This table gives calculated values of the band gap and effective hole mass for 6 crystals that contain bromine. All calculations were carried out with TPSS in Quantum ESPRESSO. Each crystal structure was first relaxed with PBEsol, and the calculations were then performed on the relaxed structures.

<table>
<tr><th>crystal</th><th>structure</th><th>band gap (eV)</th><th>hole mass (mₑ)</th></tr>
<tr><td>CuBr</td><td>wurtzite</td><td>0.78</td><td>0.6</td></tr>
<tr><td>Cs2IBr</td><td>P4/mmm</td><td>4.36</td><td>0.8</td></tr>
<tr><td>BaBrF</td><td>P4/nmm</td><td>4.96</td><td>1.1</td></tr>
<tr><td>Cs3I2Br</td><td>C2/m</td><td>4.30</td><td>1.1</td></tr>
<tr><td>Na3BrCl2</td><td>P-3m1</td><td>4.65</td><td>1.2</td></tr>
<tr><td>RbBr2F</td><td>P4/mmm</td><td>1.80</td><td>1.7</td></tr>
</table>

Of the crystals in the table, RbBr2F has the largest effective hole mass (1.7 mₑ) and CuBr the smallest effective hole mass (0.6 mₑ). Knowing the effective hole mass of a crystal in this table tells us little about its band gap.